## The effective electron mass, volume per atom and formation energy of crystals of space group P4/mmm as calculated

Listed here are the effective electron mass, volume per atom and formation energy of 9 crystals of space group P4/mmm, each value calculated with PW91 in SIESTA 5.4.2.

| crystal | electron mass (mₑ) | volume per atom (Å³) | formation energy (eV/atom) |
|---|---|---|---|
| Ba2SrHf3O9 | 0.47 | 14.6 | -3.530 |
| SrCaZr2O6 | 0.50 | 14.3 | -3.364 |
| Ba2ScTaO6 | 0.59 | 14.3 | -3.444 |
| SrCaHf2O6 | 0.49 | 14.0 | -3.442 |
| SrCaSn2O6 | 0.15 | 13.9 | -2.126 |
| BaZrAl2O6 | 0.62 | 10.8 | -3.109 |
| SrZrAl2O6 | 0.62 | 10.3 | -3.174 |
| CaZrAl2O6 | 0.62 | 10.0 | -3.159 |
| MgZrAl2O6 | 0.69 | 9.8 | -2.896 |

I find that a higher formation energy usually goes with a smaller volume per atom here. One deviation concerns SrCaSn2O6 and CaZrAl2O6: with -2.126 eV/atom against -3.159 eV/atom, SrCaSn2O6 has the higher formation energy, yet its volume per atom, 13.9 Å³, is larger than the 10.0 Å³ of CaZrAl2O6. For MgZrAl2O6 -2.896 eV/atom, CaZrAl2O6 -3.159 eV/atom, SrZrAl2O6 -3.174 eV/atom, BaZrAl2O6 -3.109 eV/atom, I find the formation energy going up at some steps and down at others.